The table below lists the maximum gap near the Fermi level, substitution energy and distance to the site's neighbours of 19 point defects in crystals that contain phosphorus, as calculated with LDA in VASP 6.6.1.

```
crystal,crystal structure,defect,max. gap near the Fermi level (eV),substitution energy (eV),mean distance to neighbours (Å)
GaAlP2,Cm,"In-doped, cell of 32 atoms",1.415,0.51,2.49
Al3As2P,Imm2,"Te-doped, cell of 30 atoms",1.305,1.34,2.67
Al5AsP4,R3m,"Se-doped, cell of 40 atoms",1.279,0.08,2.50
Ga4AsP3,P-4m2,"Al-doped, cell of 32 atoms",1.245,-0.31,2.38
Al2GaP3,P3m1,"Zn-doped, cell of 24 atoms",1.237,1.06,2.33
Al3AsP2,Imm2,"Pb-doped, cell of 30 atoms",1.143,2.37,2.68
AlGa4P5,R3m,"Si-doped, cell of 30 atoms",1.135,2.32,2.38
AlInAsP,R3m,"Se-doped, cell of 28 atoms",1.111,0.36,2.60
LiZnP,half-Heusler,"Mg-doped, cell of 48 atoms",1.099,1.85,2.47
AlGa5AsP5,Pm,"Sn-doped, cell of 24 atoms",1.067,1.66,2.52
Al4AsP3,Amm2,"Pb-doped, cell of 32 atoms",0.838,2.34,2.66
Al2AsP,P3m1,"Zn-doped, cell of 36 atoms",0.821,1.22,2.40
AlGa4As3P2,R3m,"Se-doped, cell of 30 atoms",0.762,0.45,2.52
Al4Ga2As5P,P3m1,"Si-doped, cell of 36 atoms",0.658,2.04,2.40
GaIn5P6,Pm,"Cd-doped, cell of 24 atoms",0.554,0.95,2.50
ZnSnP2,I-42d,"Au-doped, cell of 32 atoms",0.479,0.98,2.38
Ga2InAsP2,P3m1,"S-doped, cell of 24 atoms",0.360,0.14,2.48
Al2Ga2SbP3,R3m,"As-doped, cell of 32 atoms",0.293,-1.05,2.41
CeOs4P12,Im-3,"As-doped, cell of 34 atoms",0.201,0.60,2.40
```

Within this set of crystals, the substitution energy does not depend on the distance to the site's neighbours in any evident manner. For Si-doped Al4Ga2As5P and As-doped Al2Ga2SbP3, the distance to the site's neighbours is almost equal, at 2.40 Å and 2.41 Å, whereas the substitution energy is clearly different, at 2.04 eV and −1.05 eV. Among all entries, Pb-doped Al3AsP2 shows the highest substitution energy and As-doped Al2Ga2SbP3 the lowest substitution energy, with values of 2.37 eV and −1.05 eV respectively.

Here the defects carry no charge, and their energies are stated relative to exchanging atoms with the pure elements.